Selected crystals that contain zirconium and their calculated density and volume per atom

Calculations with PET-OMat-S in UPET provided the density and volume per atom of the 6 crystals that contain zirconium collected in the following table. Of the quantities listed, the mean atomic mass alone is taken from the formula and not from the calculations.

<table>
<tr><th>crystal</th><th>structure</th><th>density (g/cm³)</th><th>volume per atom (Å³)</th><th>mean atomic mass (u)</th></tr>
<tr><td>ZrHfN2</td><td>C2/m</td><td>10.352</td><td>11.94</td><td>74</td></tr>
<tr><td>Zr3NbC4</td><td>R-3m</td><td>6.834</td><td>12.59</td><td>52</td></tr>
<tr><td>ZrHf7C8</td><td>C2/m</td><td>11.841</td><td>12.59</td><td>90</td></tr>
<tr><td>ZrGa5Co</td><td>P4/mmm</td><td>7.228</td><td>16.37</td><td>71</td></tr>
<tr><td>ZrSiTe</td><td>P4/nmm</td><td>5.837</td><td>23.41</td><td>82</td></tr>
<tr><td>ZrSi3Ge4</td><td>P3m1</td><td>4.099</td><td>23.59</td><td>58</td></tr>
</table>

The largest volume per atom in the table belongs to ZrSi3Ge4, with 23.59 Å³. The smallest volume per atom is that of ZrHfN2, with 11.94 Å³. In general, the volume per atom tends to be smaller where the density is higher. One deviation concerns ZrHf7C8 and ZrHfN2. The density is higher for ZrHf7C8, at 11.841 g/cm³ against 10.352 g/cm³, but the volume per atom of ZrHf7C8, 12.59 Å³, is larger than that of ZrHfN2, 11.94 Å³. ZrHf7C8 occupies more volume per atom than ZrHfN2 and is nevertheless denser. The explanation lies in the mean atomic mass, which is 90 u for ZrHf7C8 and 74 u for ZrHfN2, since density is the ratio of mean atomic mass to volume per atom.